Results for point defects in crystals that contain antimony, maximum gap near the Fermi level and defect formation energy

Below are the maximum gap near the Fermi level and defect formation energy for 16 point defects in crystals that contain antimony, calculated with PBE as implemented in Quantum ESPRESSO.

| crystal | crystal structure | defect | max. gap near the Fermi level (eV) | defect formation energy (eV) |
|---|---|---|---|---|
| GaInSbP | P3m1 | P-on-In antisite, −2.4% biaxial strain in the (0001) plane, cell of 36 atoms | 0.2 | 1.928 |
| Al4SbAsP2 | Cm | Al interstitial, cell of 33 atoms | 0.6 | 2.763 |
| Li2NbSbO6 | R3 | Li interstitial, cell of 41 atoms | 2.6 | -0.960 |
| Li3SbTe4 | P-43m | Te-on-Sb antisite, cell of 32 atoms | 0.5 | 1.119 |
| Al4SbAs3 | P-43m | Sb vacancy, cell of 31 atoms | 0.8 | 3.444 |
| NaSbO3 | Fd-3m | Sb interstitial, cell of 41 atoms | 1.6 | 2.847 |
| LaBeSbO | P4/nmm | Be interstitial, cell of 33 atoms | 0.5 | 1.923 |
| GeSb2Te3Se | – | Ge-on-Te antisite (next to 3 Ge and 3 Sb), sheet, cell of 28 atoms | 0.4 | 1.280 |
| BiSbO4 | C2/c | Bi-on-Sb antisite, cell of 36 atoms | 1.7 | 2.255 |
| Li3Zn2SbO6 | C2/m | Li vacancy (site 1 of 2), cell of 35 atoms | 2.5 | 4.286 |
| BiSbTe2Se | – | Bi-on-Sb antisite, sheet, cell of 20 atoms | 0.8 | -0.295 |
| InSb | zinc blende | Sb vacancy, cell of 31 atoms | 0.2 | 2.180 |
| SrSb2O6 | P-31m | Sb interstitial, cell of 28 atoms | 1.5 | 3.536 |
| Al3GaSb4 | Cm | Sb vacancy (site 3 of 4), cell of 31 atoms | 0.2 | 3.322 |
| LiTi2SbS6 | R3 | Li-on-Ti antisite (site 2 of 2), cell of 30 atoms | 0.4 | 3.359 |
| B2SbAs | P-4m2 | O interstitial, cell of 33 atoms | 0.7 | -0.861 |

Splitting the table, the 6 crystals that contain oxygen come to a mean maximum gap near the Fermi level of 1.7 eV, and the others to 0.5 eV. There is no obvious connection between the maximum gap near the Fermi level and the defect formation energy across these crystals.